## Computed density and volume per atom for crystals of two elements

The table lists the calculated density and volume per atom of 12 crystals of two elements, obtained at the SCAN level with VASP. The mean atomic mass in the table was not a result of the calculations. It followed directly from the chemical formula.

```
crystal    structure  mean atomic mass (u)  density (g/cm³)  volume per atom (Å³)
AlN         P6_3/mmc                  20.5             3.53                   9.7
HfBe2         P6/mmm                  65.5             8.45                  12.9
SiO2          P6_422                  20.0             2.45                  13.6
TlB      zinc blende                 107.6             9.07                  19.7
CoO        rock salt                  37.5             6.71                   9.3
ZnS         wurtzite                  48.7             4.17                  19.4
ZrC        NiAs type                  51.6             6.60                  13.0
AlRu          P4/mmm                  64.0             8.15                  13.1
ScSi       rock salt                  36.5             2.98                  20.4
IrRu         WC type                 146.6            18.08                  13.5
AlCl       rock salt                  31.2             1.89                  27.5
MgO          WC type                  20.2             3.52                   9.5
```

No crystal in the table exceeded the density of IrRu, which came to 18.08 g/cm³, and none fell below the 1.89 g/cm³ of AlCl. The density and the mean atomic mass tended to go up together in this table. The tendency did not hold for AlN and ScSi. Although AlN had the higher density, 3.53 g/cm³ against 2.98 g/cm³, its mean atomic mass was lower (20.5 u against 36.5 u). What made ScSi less dense than AlN was the space its atoms took up, 20.4 Å³ each compared with 9.7 Å³. Density is the mean atomic mass divided by the volume per atom, and the larger volume of ScSi outweighed the greater mass of its atoms.